# Calculated bulk modulus, lattice parameter a, longitudinal speed of sound and Debye temperature of crystals of space group P-3m1 that contain nitrogen

The table lists the bulk modulus, lattice parameter a, longitudinal speed of sound and Debye temperature of 7 crystals of space group P-3m1 that contain nitrogen, calculated with PBEsol in VASP.

```
crystal   bulk modulus (GPa)  a (Å)  longitudinal speed of sound (km/s)  elastic Debye temperature (K)
Hf2SeN2               171.62   3.58                               5.235                         392.15
Hf2SN2                181.33   3.55                               5.475                         411.33
Li2HfN2               144.23   3.22                               6.455                         629.04
Y2InN3                171.76   3.42                               6.658                         521.90
Zr2CN4                170.35   3.53                               6.689                         385.12
Nb4Si2CN              223.05   3.19                               7.213                         540.57
WMo3N4                390.27   2.83                               7.929                         702.46
```

The largest lattice parameter a belongs to Hf2SeN2, at 3.58 Å. The smallest belongs to WMo3N4, at 2.83 Å. The lattice parameter a tends to be smaller where the longitudinal speed of sound is higher. Zr2CN4 and Li2HfN2 go against this. Zr2CN4 has the higher longitudinal speed of sound (6.689 km/s against 6.455 km/s), yet its lattice parameter a is larger: 3.53 Å against 3.22 Å.